Below are formation energy and density of states near the Fermi level for 8 crystals of three elements. All numbers come from our own PBE calculations in SIESTA 5.4.2.

| crystal | structure | formation energy (eV/atom) | DOS within 0.2 eV of the Fermi level (states/eV per atom) |
|---|---|---|---|
| Zr4HfN5 | Immm | -1.9543 | 0.3 |
| TiIn3O6 | R3 | -1.8745 | 0.3 |
| ZrAlN | P31m | -0.7742 | 0.4 |
| LiMnAs | P4/nmm | -0.4449 | 0.5 |
| AuPd5Sn2 | Amm2 | -0.4115 | 0.4 |
| Co3Rh2Ru | P3m1 | 0.0763 | 1.1 |
| Co3Ni2W2 | I4mm | 0.0892 | 1.1 |
| KInRh | half-Heusler | 0.3146 | 0.6 |

The table shows the formation energy mostly following the density of states near the Fermi level: higher density of states near the Fermi level, higher formation energy. Compare Co3Rh2Ru with KInRh: the density of states near the Fermi level of Co3Rh2Ru is higher (1.1 states/eV per atom against 0.6 states/eV per atom), and still its formation energy is lower, at 0.0763 eV/atom against 0.3146 eV/atom. The formation energy is highest for KInRh (0.3146 eV/atom) and lowest for Zr4HfN5 (-1.9543 eV/atom).